For 9 crystals of space group P3m1, the table gives the densities of states near the Fermi level as obtained from r2SCAN+D3(BJ) calculations carried out with GPAW. Unlike the other columns, the mean atomic mass needs no calculation. It is fixed by the formula alone.

```
crystal,DOS within 0.2 eV of the Fermi level (states/eV per atom),mean atomic mass (u)
GaIn2Te4,0.48,115.68
NbWSe3S,0.47,90.95
GaIn2Se4,0.43,87.89
GaIn2S4,0.41,61.09
HfWTeS3,0.40,97.69
MgSiSb2,0.33,73.98
AlB3AsN3,0.20,22.04
AlB3P2N2,0.16,18.67
Al2In2SbN3,0.12,55.92
```

The highest density of states near the Fermi level in the table belongs to GaIn2Te4 (0.48 states/eV per atom), the lowest to Al2In2SbN3 (0.12 states/eV per atom). The density of states near the Fermi level and the mean atomic mass go roughly hand in hand: a higher density of states near the Fermi level usually comes with a higher mean atomic mass. An exception is found in GaIn2Se4 and HfWTeS3, where the crystal with the higher density of states near the Fermi level, GaIn2Se4 (0.43 states/eV per atom against 0.40 states/eV per atom), has the lower mean atomic mass, 87.89 u against 97.69 u. Only one element differs between the members of the series GaIn2S4 0.41 states/eV per atom, GaIn2Se4 0.43 states/eV per atom, GaIn2Te4 0.48 states/eV per atom, moving down a group, and the density of states near the Fermi level increases throughout.